### A table of maximum atomic spin moments for crystals of space group P4/mmm that contain nickel

For this table we took 7 crystals of space group P4/mmm that contain nickel and ran WC calculations in SIESTA to get their maximum atomic spin moments. We did not relax the structures in these runs. That had been done beforehand with PBEsol. The mean atomic mass in the table was not a calculated result. It followed directly from the formula.

```
crystal    mean atomic mass (u)  max. spin moment of an atom (μB)
MnNi9Pt2                  81.11                              3.28
MnNi6Sn                   65.73                              3.16
Fe7Co4Ni3                 57.34                              2.74
Fe2CoNi                   57.33                              2.77
Fe6CoNi5                  57.29                              2.57
FeNi                      57.27                              2.58
Sr2CoNiO6                 38.89                              1.86
```

MnNi9Pt2 stood out with the largest maximum atomic spin moment of the set, 3.28 μB, and Sr2CoNiO6 with the smallest maximum atomic spin moment, 1.86 μB. On the whole, maximum atomic spin moment and mean atomic mass moved together here. Where the maximum atomic spin moment was larger, the mean atomic mass was mostly higher. Take Fe2CoNi and Fe7Co4Ni3. Fe2CoNi had a larger maximum atomic spin moment (2.77 μB vs. 2.74 μB) but a lower mean atomic mass (57.33 u vs. 57.34 u), which went against the trend.